# Maximum atomic spin moment and volume per atom across crystals that contain cobalt

This brief covers 15 crystals that contain cobalt. Their maximum atomic spin moment and volume per atom, as listed in the table, were calculated with PBEsol in VASP 6.6.1.

```
crystal               max. spin moment of an atom (μB)  volume per atom (Å³)
Hf5Co4Ni (P4/mmm)                                0.002                15.024
Co3CuAg2Sn2 (Pmm2)                               1.180                14.484
Al2CoNi (P2/m)                                   0.546                12.067
Co6HgSn (R-3m)                                   1.716                12.666
CoOs (WC type)                                   0.727                12.193
Li4TaCo3O8 (R-3m)                                2.671                 8.977
CoCuAg2 (Ama2)                                   1.541                13.940
Co2AgIr (Pmm2)                                   1.806                13.193
CoNi6Pt (Pmm2)                                   1.848                11.071
CoNi2Ru (P-6m2)                                  1.733                11.333
Ta2NbCo3SiGe2 (Amm2)                             0.338                13.505
Nb3Co3Si2Ge (P-6)                                0.264                13.327
Fe3CoNi (R3m)                                    2.234                10.634
Fe2CoPtB2 (Cm)                                   2.168                 9.601
Co3IrW2 (R-3m)                                   0.645                12.549
```

The largest volume per atom in the table belongs to Hf5Co4Ni (15.024 Å³). The smallest belongs to Li4TaCo3O8 (8.977 Å³). A larger maximum atomic spin moment is, for the most part, accompanied by a smaller volume per atom. The tendency does not hold for CoCuAg2 compared with Al2CoNi. Although the maximum atomic spin moment of CoCuAg2 is larger, 1.541 μB as opposed to 0.546 μB, its volume per atom of 13.940 Å³ is larger than the 12.067 Å³ of Al2CoNi. The comparison of Co3CuAg2Sn2 with Nb3Co3Si2Ge yields a further exception. Of the two, Co3CuAg2Sn2 has the larger maximum atomic spin moment, 1.180 μB as opposed to 0.264 μB. Its volume per atom, however, is larger: 14.484 Å³ for Co3CuAg2Sn2 against 13.327 Å³ for Nb3Co3Si2Ge. Averaged over the 3 crystals that contain silver, the volume per atom is 13.872 Å³. For the remaining crystals the mean is 11.912 Å³.